### Calculated maximum atomic spin moments of crystals of four elements

This table holds calculated maximum atomic spin moments for 9 crystals of four elements. The method was LDA, and the program was SIESTA. Relaxation of the structures preceded these runs and used PBEsol. The column of mean atomic mass needs no calculation. The formula fixes it.

| crystal | structure | mean atomic mass (u) | max. spin moment of an atom (μB) |
|---|---|---|---|
| MnFeNi5Pt | Immm | 74.9 | 3.17 |
| Fe2CoNi3Pt2 | Pmmm | 92.1 | 2.83 |
| CrCoPt2O4 | P-1 | 70.6 | 2.51 |
| Al2Co2NiAg | P-4m2 | 56.4 | 1.80 |
| Co2Cu2PtIr | P3m1 | 105.4 | 1.68 |
| VGaGeC | P3m1 | 51.3 | 1.67 |
| TaVSe2O2 | Cmmm | 70.3 | 1.36 |
| Al4CoNi2Rh | Imma | 48.4 | 0.13 |
| Al4CoNi2Rh | Fmm2 | 48.4 | 0.04 |

Top of the range in maximum atomic spin moment: MnFeNi5Pt, 3.17 μB. Bottom: Al4CoNi2Rh (Fmm2), 0.04 μB. In most cases, where the mean atomic mass is higher, the maximum atomic spin moment is larger. The trend fails for Co2Cu2PtIr against MnFeNi5Pt. Mean atomic mass: 105.4 u and 74.9 u. Maximum atomic spin moment: 1.68 μB and 3.17 μB. The maximum atomic spin moment of Co2Cu2PtIr is smaller despite the higher mean atomic mass. Among the 4 crystals that contain platinum, the mean maximum atomic spin moment is 2.55 μB. Among the others it is 1.00 μB.

These results say nothing about whether each crystal can be made. Some of the crystals are only known on paper.